**A table of formation energy and volume per atom for crystals of space group Pmmm that contain tin**

We calculated the formation energy and volume per atom of 9 crystals of space group Pmmm that contain tin with HSE06 in the unnamed plane-wave code, and the results are listed below. The mean atomic mass is fixed by the formula, so it is not a calculated result like the rest.

```
crystal,mean atomic mass (u),formation energy (eV/atom),volume per atom (Å³)
NiAgPd4Sn2,104,-0.44,15.826
Ni5Cu4Pd3Sn4,84,-0.22,14.006
NiCuPd4Sn2,98,-0.49,15.129
Co2Cu2AgAuSn2,98,0.28,14.850
NiAuPd4Sn2,115,-0.48,15.808
Ni2CuSn,75,-0.11,13.062
CuPd2Sn,99,-0.49,15.505
Cu2AuPd6Sn3,110,-0.51,15.889
NiCu2Pd3Sn2,93,-0.38,14.894
```

Looking down the formation energy column, the largest value belongs to Co2Cu2AgAuSn2 (0.28 eV/atom) and the smallest to Cu2AuPd6Sn3 (-0.51 eV/atom). On the whole, crystals with a larger volume per atom have a lower formation energy, though not every pair follows this. Not all crystals follow this pattern. The volume per atom is larger for NiAgPd4Sn2 (15.826 Å³) than for NiCuPd4Sn2 (15.129 Å³), whereas the formation energy of NiAgPd4Sn2 (-0.44 eV/atom) is higher than that of NiCuPd4Sn2 (-0.49 eV/atom). Co2Cu2AgAuSn2 and NiCu2Pd3Sn2 have nearly the same volume per atom (14.850 Å³ and 14.894 Å³), but their formation energy differs clearly (0.28 eV/atom against -0.38 eV/atom). NiCuPd4Sn2 -0.49 eV/atom, NiAgPd4Sn2 -0.44 eV/atom, NiAuPd4Sn2 -0.48 eV/atom: along this series, where one element moves down its group, the formation energy neither rises nor falls all the way.